Calculated electron–phonon coupling constant and formation energy of crystals of space group P-3m1

Calculations with PBEsol in the unnamed code give the electron–phonon coupling constant and formation energy for the 9 crystals of space group P-3m1 in the table below. The mean atomic mass column is read off the formula of each crystal and was not calculated.

| crystal | electron–phonon coupling λ | mean atomic mass (u) | formation energy (eV/atom) |
|---|---|---|---|
| AgAuSn2 | 0.49 | 135.56 | −0.130 |
| Sc3Sb2S | 0.31 | 68.41 | −1.290 |
| Zr2TiC3 | 0.19 | 44.39 | −0.881 |
| Ir3Si2 | 0.16 | 126.57 | −0.647 |
| In3Pd2 | 0.24 | 111.46 | −0.500 |
| Ti2TaC3 | 0.41 | 52.12 | −0.888 |
| AlCu2Ru | 0.54 | 63.79 | 0.098 |
| NiAgSn2 | 0.32 | 101.00 | −0.159 |
| TiAg | 0.78 | 77.87 | 0.031 |

If we compare two crystals, the one with the higher formation energy will in most cases also have the larger electron–phonon coupling constant. Ir3Si2 and Sc3Sb2S go against this. Although Ir3Si2 has the higher formation energy of the two (−0.647 eV/atom and −1.290 eV/atom), its electron–phonon coupling constant of 0.16 is smaller than the 0.31 of Sc3Sb2S. Compare also In3Pd2 with Ti2TaC3: with −0.500 eV/atom against −0.888 eV/atom, the formation energy of In3Pd2 is higher, and still the electron–phonon coupling constant of In3Pd2 is smaller, at 0.24 against 0.41 for Ti2TaC3.